The distance to the site's neighbours and change in volume per atom shown below were not measured but calculated, with r2SCAN in VASP 6.6.1, for 10 point defects in crystals that contain tin.

```
crystal     crystal structure                      defect  mean distance to neighbours (Å)  change in volume (%)
ZnIn2SnAs4              I-42m  Te-doped, cell of 32 atoms                           2.8402                   2.4
BaHf2SnO6                Pmm2                     16.7% F                           2.1726                   1.1
V3Sn                    Pm-3n                      25% Pb                           2.8051                   0.9
Au5Sn                     R32  Ga-doped, cell of 24 atoms                           2.9443                   0.1
HfNiSn           half-Heusler  Al-doped, cell of 24 atoms                           2.5789                  -0.8
AuSn                NiAs type  Ta-doped, cell of 32 atoms                           2.7437                  -0.8
SnPb3S4                  Cmmm  In-doped, cell of 32 atoms                           2.9485                  -0.9
ThPdSn           half-Heusler                    12.5% As                           2.9937                  -1.1
NaSnSb                 P6_3mc  Si-doped, cell of 24 atoms                           2.9751                  -2.8
BaSn5                  P6/mmm                      20% Ge                           2.9850                  -4.5
```

Reading down the column, we find that the change in volume per atom is largest for Te-doped ZnIn2SnAs4, at 2.4 %, and smallest for BaSn5 with 20% Ge, at -4.5 %. There is a clear inverse trend between the change in volume per atom and the distance to the site's neighbours. On the whole, the crystals with a larger change in volume per atom show a smaller distance to the site's neighbours. The comparison of Te-doped ZnIn2SnAs4 with Al-doped HfNiSn goes against the trend. Although Te-doped ZnIn2SnAs4 has the larger change in volume per atom of the two, 2.4 % rather than -0.8 %, its distance to the site's neighbours is larger: 2.8402 Å against 2.5789 Å.